### Table of Fermi velocity and density of states near the Fermi level for crystals of space group P4/mmm

The Fermi velocity and density of states near the Fermi level of 12 crystals of space group P4/mmm were calculated with WC in Quantum ESPRESSO and are tabulated below. Structures had previously been relaxed with PBEsol. The mean atomic mass follows directly from the composition and is not a result of the calculations.

```
crystal,mean atomic mass (u),mean Fermi velocity (×10⁵ m/s),DOS within 0.2 eV of the Fermi level (states/eV per atom)
NiPt,126.89,3.286,1.5
LiAuSe,94.29,6.470,0.3
TaCo2Cu,90.59,4.205,0.2
NbInNi2,81.28,3.067,0.7
Al2CoIr,76.28,3.823,0.3
Co2NiRu,69.41,2.672,1.4
LiInSe,66.91,7.160,0.3
LiAgSe,64.59,4.932,0.2
Ti2CoCu,54.55,2.378,1.2
Sc2ZnSi,45.84,2.944,0.7
TiNbN2,42.20,8.051,0.4
TiNiSi2,40.68,4.255,0.5
```

A higher Fermi velocity tends to go with a lower density of states near the Fermi level. TiNbN2 departs from this: its Fermi velocity is higher than that of TaCo2Cu (8.051 ×10⁵ m/s against 4.205 ×10⁵ m/s), yet its density of states near the Fermi level is higher (0.4 states/eV per atom against 0.2 states/eV per atom). Averaged over the 4 crystals that contain nickel, the density of states near the Fermi level is 1.0 states/eV per atom, compared with 0.5 states/eV per atom for the rest.